Runs with HSE06 in VASP give the band gaps of 10 crystals of space group P3m1 shown below. All structures were relaxed with PBEsol before these calculations. The atomic mass column needs no calculation. Each value derives from the formula.

| crystal | mean atomic mass (u) | band gap (eV) |
|---|---|---|
| TiSi3O8 | 22 | 6.01 |
| Ag2BrCl | 83 | 2.47 |
| YAl4BN6 | 24 | 3.07 |
| Y3Al2InN6 | 43 | 2.23 |
| Al2CS | 25 | 2.50 |
| Mg2ZnCdO4 | 36 | 2.44 |
| YScN2 | 40 | 2.26 |
| AuSnBi | 175 | 0.00 |
| AlBP2 | 25 | 1.06 |
| Mg4SiSnO8 | 27 | 4.73 |

Sorting by mean atomic mass roughly reverses the order by band gap: the higher the mean atomic mass, the smaller the band gap, on the whole. Exceptions exist, among them Ag2BrCl and AlBP2. The mean atomic mass of Ag2BrCl is higher (83 u versus 25 u), while its band gap is larger (2.47 eV versus 1.06 eV). Crystals that contain oxygen (3 in the table) average 4.39 eV in band gap, against 1.94 eV for the others. Of all entries, AuSnBi shows the smallest band gap, 0.00 eV, and TiSi3O8 the largest band gap, 6.01 eV.